## A comparison of minimum direct gaps among crystals with the rock-salt structure

The table below lists the minimum direct gaps of 18 crystals with the rock-salt structure, calculated with HSE06 in PySCF 2.15.1. All calculations start from structures previously relaxed with PBEsol. Unlike the other columns, the mean atomic mass comes from the formula alone, not from the calculations.

| crystal | mean atomic mass (u) | minimum direct gap (eV) |
|---|---|---|
| GeTe | 100.11 | 0.3 |
| SrO | 51.81 | 5.0 |
| BaTe | 132.47 | 2.6 |
| LiI | 66.92 | 5.3 |
| CaTe | 83.84 | 3.5 |
| CaSe | 59.52 | 4.1 |
| PbSe | 143.09 | 0.7 |
| SrTe | 107.61 | 3.3 |
| CaS | 36.07 | 4.5 |
| CsCl | 84.18 | 6.3 |
| AlN | 20.49 | 7.2 |
| BaS | 84.70 | 3.3 |
| CdS | 72.23 | 2.8 |
| CaO | 28.04 | 5.7 |
| RbH | 43.24 | 3.6 |
| CuCl | 49.50 | 3.4 |
| SrSe | 83.30 | 3.9 |
| RbF | 52.23 | 7.8 |

The largest minimum direct gap in the table, 7.8 eV, is found for RbF. At the other end, GeTe has the smallest minimum direct gap, 0.3 eV. In this set, a higher mean atomic mass generally comes with a smaller minimum direct gap, although the relation is not strict. The trend has exceptions. CsCl has a higher mean atomic mass than CuCl (84.18 u against 49.50 u), yet its minimum direct gap, 6.3 eV, is larger than that of CuCl, 3.4 eV. The minimum direct gap drops steadily as we move down the group in CaTe 3.5 eV, SrTe 3.3 eV, BaTe 2.6 eV. If we split the table into crystals that contain tellurium and those that do not, the 4 in the first group have a mean minimum direct gap of 2.4 eV and the rest a mean of 4.5 eV.